The table lists 8 crystals of four elements with their elastic constant C11 and longitudinal speed of sound. All values were calculated with MACE-MPA-0 in MACE 0.3.16.

| crystal | structure | C11 (GPa) | longitudinal speed of sound (km/s) |
|---|---|---|---|
| Ga3CuAs2Se2 | P-4m2 | 108.5 | 4.35 |
| KLaHfO4 | P4/nmm | 154.0 | 4.58 |
| ScFe2BiO6 | R3 | 238.1 | 5.71 |
| ZrTiPb2O6 | P4/mmm | 272.3 | 5.87 |
| MnAlCoSi | F-43m | 279.8 | 7.05 |
| Zn2AlPN4 | I-4 | 239.4 | 7.54 |
| Al2GaInO6 | P-3m1 | 288.9 | 7.63 |
| Sr3Ti2NbO9 | P4/mmm | 327.1 | 7.63 |

Crystals with a higher elastic constant C11 mostly have a higher longitudinal speed of sound as well. An exception to the trend: ZrTiPb2O6 has a higher elastic constant C11 than Zn2AlPN4 (272.3 GPa against 239.4 GPa), but a lower longitudinal speed of sound (5.87 km/s against 7.54 km/s). Compare ScFe2BiO6 (elastic constant C11 238.1 GPa, longitudinal speed of sound 5.71 km/s) with Zn2AlPN4 (elastic constant C11 239.4 GPa, longitudinal speed of sound 7.54 km/s). The elastic constants C11 nearly match, the longitudinal speeds of sound do not.